**Calculated band gaps of crystals that contain oxygen**

For this entry we calculated the band gaps of 11 crystals that contain oxygen, using B3LYP as implemented in Quantum ESPRESSO. The atomic positions and cell shapes used here were obtained earlier with r2SCAN. The mean atomic mass is not a calculated result. It follows directly from the formula.

| crystal | structure | mean atomic mass (u) | band gap (eV) |
|---|---|---|---|
| TiWO5 | I4mm | 45 | 2.22 |
| KScTi2O6 | Fm-3m | 28 | 2.84 |
| VCdO3 | Cmcm | 42 | 2.99 |
| BaTiO3 | cubic perovskite | 47 | 3.54 |
| K2SrNiN6O12 | Fm-3 | 23 | 3.77 |
| TiSiN2O | Cc | 24 | 4.12 |
| TaNbO5 | Pmc2_1 | 51 | 4.34 |
| LaYMgO4 | I4mm | 45 | 4.63 |
| Sc2TaNbO8 | Cm | 41 | 5.22 |
| SrO | rock salt | 52 | 5.22 |
| TaNbAl2O8 | Cm | 38 | 5.53 |

No crystal in the table has a band gap above that of TaNbAl2O8 (5.53 eV) or below that of TiWO5 (2.22 eV). We see no clear connection between the mean atomic mass and the band gap in these crystals.

A calculation like this cannot show whether each crystal can be made, and a few of them are known only on paper.